The table lists layer spacing, effective electron mass, effective hole mass and minimum direct gap for 6 sheets that contain chlorine, calculated with PBE+D3(BJ) in GPAW.

```
crystal        form  layer spacing (Å)  electron mass (mₑ)  hole mass (mₑ)  minimum direct gap (eV)
Ga2Te2ICl  3 layers             7.7381               0.307             0.4                    1.582
AlAgCl4    2 layers             5.6799               0.402             2.3                    3.213
BiTeCl     2 layers             6.2979               0.177             1.6                    1.117
GaTeCl     2 layers             7.1983               0.327             0.3                    2.282
TiPbCl6    2 layers             5.5064               4.932             1.8                    1.962
MgCl2      3 layers             5.8708               0.371             5.9                    5.844
```

Where the layer spacing is larger, the effective electron mass is usually smaller. The tendency does not hold for Ga2Te2ICl compared with BiTeCl. With layer spacing values of 7.7381 Å and 6.2979 Å, their effective electron masses are 0.307 mₑ and 0.177 mₑ, so the effective electron mass of Ga2Te2ICl is larger.

The layer spacing ranges from 5.5064 Å for TiPbCl6 to 7.7381 Å for Ga2Te2ICl. The mean layer spacing is 7.0781 Å among the 3 crystals that contain tellurium and 5.6857 Å among the rest.